# Calculated distance to the site's neighbours, change in volume per atom and substitution energy for silicon-doped crystals that contain arsenic

Listed are 13 silicon-doped crystals that contain arsenic with their distance to the site's neighbours, change in volume per atom and substitution energy, all calculated with PET-OMat-S as implemented in UPET 0.3.1.

| crystal | crystal structure | defect | mean distance to neighbours (Å) | change in volume (%) | substitution energy (eV) |
|---|---|---|---|---|---|
| B6AsP5 | Cm | Si-doped, cell of 36 atoms | 2.0173 | 0.619 | 1.36 |
| Al2Ga2As3P | Pm | Si-doped, cell of 32 atoms | 2.3771 | -0.459 | 1.05 |
| AlGa3As3P | Cm | Si-doped, cell of 32 atoms | 2.3849 | -0.302 | 1.14 |
| CuGe2As3 | Cc | Si-doped, cell of 36 atoms | 2.4259 | -0.657 | -0.02 |
| BeSnAs2 | I-42d | Si-doped, cell of 32 atoms | 2.4385 | -1.941 | 0.09 |
| Al3SbAsP | P3m1 | Si-doped, +2.4% biaxial strain in the (0001) plane, cell of 24 atoms | 2.4476 | -0.604 | 0.82 |
| FeNiAs4 | R-3m | Si-doped, cell of 24 atoms | 2.4498 | -0.896 | -0.04 |
| Al3Ga2InAs6 | Cm | Si-doped, cell of 24 atoms | 2.4568 | -0.272 | 1.35 |
| Al4Sb2AsP | R3m | Si-doped, cell of 32 atoms | 2.4748 | 0.743 | 1.47 |
| Ga2In3AsP4 | R3m | Si-doped, cell of 30 atoms | 2.4980 | 0.395 | 1.24 |
| GaIn3As4 | R3m | Si-doped, cell of 32 atoms | 2.5002 | 0.027 | 0.97 |
| Hf3Ru3As2P | P-6 | Si-doped, cell of 27 atoms | 2.5714 | -0.614 | -0.88 |
| Ga6Sb5As | Cm | Si-doped, cell of 36 atoms | 2.6564 | 0.055 | 0.99 |

The substitution energy of Si-doped Al4Sb2AsP, 1.47 eV, is the highest substitution energy listed, while that of Si-doped Hf3Ru3As2P, -0.88 eV, is the lowest substitution energy. Crystals with a larger change in volume per atom mostly have a higher substitution energy as well, though not without exception.

Si-doped Hf3Ru3As2P and Si-doped BeSnAs2 go against this tendency: Si-doped Hf3Ru3As2P has the larger change in volume per atom (-0.614 % against -1.941 %), yet its substitution energy is lower (-0.88 eV against 0.09 eV). Similar changes in volume per atom (-0.604 % for Si-doped Al3SbAsP, -0.614 % for Si-doped Hf3Ru3As2P) come here with clearly different substitution energies, 0.82 eV and -0.88 eV. The 6 crystals that contain gallium have a mean substitution energy of 1.12 eV, the others one of 0.40 eV.